### Calculated volume per atom and shear modulus of crystals that contain barium

For 8 crystals that contain barium, the table gives volume per atom and shear modulus. The values come from PBE calculations run in CP2K.

| crystal | structure | volume per atom (Å³) | shear modulus (GPa) |
|---|---|---|---|
| BaCd2As2 | P-3m1 | 28.8 | 25.8 |
| BaAl2 | cubic Laves | 26.1 | 31.4 |
| BaHfFe2Si2 | P4mm | 20.5 | 39.2 |
| BaSrF4 | R-3m | 19.0 | 27.2 |
| Ba2ZrHfO6 | P4/mmm | 15.0 | 99.2 |
| BaSrHf2O6 | Fm-3m | 14.4 | 103.5 |
| BaSrHf2O6 | I-42m | 14.4 | 99.7 |
| BaCa2Ti3O9 | Cmmm | 12.2 | 80.9 |

The volume per atom is largest for BaCd2As2 and smallest for BaCa2Ti3O9, at 28.8 Å³ and 12.2 Å³ respectively. On the whole, shear modulus runs against volume per atom: where the volume per atom is larger, the shear modulus tends to be lower. Compare BaSrHf2O6 (Fm-3m) with BaCa2Ti3O9. BaSrHf2O6 (Fm-3m) has the larger volume per atom, 14.4 Å³ against 12.2 Å³, and still its shear modulus of 103.5 GPa is higher than the 80.9 GPa of BaCa2Ti3O9. Averaged over the 4 crystals that contain oxygen, the volume per atom is 14.0 Å³. The remaining crystals average 23.6 Å³. Since PBE usually gives slightly larger volumes than measured, its densities are slightly too low.